The table below lists the band gap, electron affinity and ionisation energy of 16 films with (10-10) faces that contain phosphorus, all calculated with PBEsol in VASP 6.6.1.

```
crystal	crystal structure	film	band gap (eV)	electron affinity (eV)	ionisation energy (eV)
In3Sb2P(10-10)	–	12 Å, P at the surface	0.38	4.54	4.926
AlP(10-10)	wurtzite	6.7 Å	1.74	4.03	5.768
Al4As3P(10-10)	–	14 Å, P at the surface	1.50	4.00	5.495
Ga3As2P(10-10)	–	10 Å, P at the surface	1.11	4.11	5.219
Ga2SbP(10-10)	–	8 Å, P at the surface	0.63	4.70	5.330
In6PN5(10-10)	P31m	5.5 Å	0.74	4.43	5.165
Ga3AsP2(10-10)	–	10 Å, As at the surface	0.90	3.86	4.761
GaP(10-10)	wurtzite	6.6 Å	1.41	3.89	5.299
In6SbAs2P3(10-10)	P31m	19.2 Å	0.51	4.28	4.793
BP(10-10)	wurtzite	16.5 Å	0.35	4.54	4.883
Al6SbAs3P2(10-10)	P31m	12.0 Å	1.49	3.91	5.401
Ga3Sb2P(10-10)	–	11 Å, P at the surface	0.36	4.56	4.913
InP(10-10)	wurtzite	10.8 Å	1.03	4.13	5.158
In6SbAs3P2(10-10)	P31m	19.3 Å	0.54	4.34	4.876
Ga3P2N(10-10)	–	10 Å, N at the surface	0.79	4.23	5.029
Al2Ga2In2As3P3(10-10)	–	7 Å, P at the surface	1.15	4.17	5.321
```

Looking at the ionisation energy, the extremes are AlP(10-10) at 5.768 eV and Ga3AsP2(10-10) at 4.761 eV. As a rough rule in this table, the band gap is larger for crystals whose ionisation energy is higher, although not every pair follows it.

This does not hold for In3Sb2P(10-10) and Ga3AsP2(10-10): the ionisation energy of In3Sb2P(10-10) is higher (4.926 eV compared with 4.761 eV), but its band gap is smaller, 0.38 eV against 0.90 eV. For Ga2SbP(10-10) and GaP(10-10) the ionisation energy is practically the same (5.330 eV and 5.299 eV), whereas the band gap comes out at 0.63 eV and 1.41 eV respectively. For the 4 crystals that contain aluminium, the mean ionisation energy is 5.496 eV. The rest of the table averages 5.029 eV.